**Results: mean nearest-neighbour distance, band gap and lattice parameter c for crystals of space group R3m that contain nitrogen**

For 9 crystals of space group R3m that contain nitrogen I calculated the mean nearest-neighbour distance, band gap and lattice parameter c with PBE+D3, using GPAW. The results are in the table.

```
crystal  mean nearest-neighbour distance (Å)  band gap (eV)    c (Å)
AlBPN                                  1.770           0.78  15.9253
GaBPN                                  1.776           0.69  16.0705
ZnSiN2                                 1.786           0.66  15.6023
MgSiN2                                 1.790           1.56  15.9294
CdSiN2                                 1.839           0.00  17.2181
ZnGeN2                                 1.890           0.00  15.9129
MgGeN2                                 1.891           0.15  16.2859
ZnSnN2                                 2.051           0.00  16.5263
MgSnN2                                 2.053           0.00  16.8895
```

Replacing one element by the next in its group gives MgSiN2 1.56 eV, MgGeN2 0.15 eV, MgSnN2 0.00 eV, so the band gap falls at each step. As a rule in this table, a larger mean nearest-neighbour distance goes together with a smaller band gap.

An exception is MgSiN2: its mean nearest-neighbour distance is larger than that of GaBPN (1.790 Å against 1.776 Å), yet its band gap is larger (1.56 eV against 0.69 eV). For ZnSiN2 I get a mean nearest-neighbour distance of 1.786 Å and for MgSiN2 one of 1.790 Å, so nearly the same. Their band gaps, 0.66 eV and 1.56 eV, are clearly apart. The 3 crystals that contain silicon have a mean band gap of 0.74 eV, the others one of 0.27 eV.

Band gaps from PBE+D3 are usually smaller than measured ones.